The table lists the density and lattice parameter a of 6 crystals of space group Pm-3m, calculated with revPBE+D3(BJ) in VASP 6.6.1.

```
crystal  density (g/cm³)  a (Å)
Ga                  6.15  2.660
As                  6.51  2.673
Ca                  1.69  3.405
Sb                  7.17  3.044
Hf                 12.51  2.872
Pd3PbC             11.93  4.216
```

Sorting by the lattice parameter a gives no clear order in the density. Among these crystals, the density is highest for Hf (12.51 g/cm³) and lowest for Ca (1.69 g/cm³).